# Calculated band gaps of crystals that contain mercury

Here we compare 15 crystals that contain mercury in terms of their band gaps. The values were computed with HSE06@PBE, using GPAW. The crystal structures had been relaxed beforehand with r2SCAN. Only the mean atomic mass is not a calculated quantity here. It is determined by the chemical formula.

| crystal | structure | mean atomic mass (u) | band gap (eV) |
|---|---|---|---|
| Cd6HgTe6Se | Cm | 122.8 | 1.023 |
| MgHgSe2 | R3m | 95.7 | 1.056 |
| Mg2ZnCd2HgO6 | Cm | 52.9 | 1.467 |
| Zn5HgTe6 | Pm | 107.8 | 1.558 |
| Zn4Be2Cd3Hg3S12 | Cm | 66.8 | 1.728 |
| Zn3Cd2HgS6 | P3m1 | 67.8 | 1.783 |
| Be2CdHgS4 | P3m1 | 57.4 | 1.801 |
| Ga2HgS4 | Aem2 | 66.9 | 2.007 |
| AgHgBiS3 | Cc | 102.3 | 2.023 |
| MgCd2HgS4 | Cm | 72.2 | 2.034 |
| Mg7HgTe8 | Pm | 87.0 | 2.128 |
| Mg3HgSe2S2 | Pmm2 | 61.9 | 2.282 |
| HgS | P3_121 | 116.3 | 2.388 |
| HgF2 | fluorite | 79.5 | 2.970 |
| Na2HgSiO4 | C222_1 | 42.3 | 3.128 |

Of the crystals in the table, Na2HgSiO4 has the largest band gap, at 3.128 eV, and Cd6HgTe6Se the smallest, at 1.023 eV. In this table, the mean atomic mass and the band gap show no clear relation to each other. A useful split is between the 3 crystals that contain selenium and the others. The mean band gap is 1.454 eV for the former and 2.085 eV for the latter.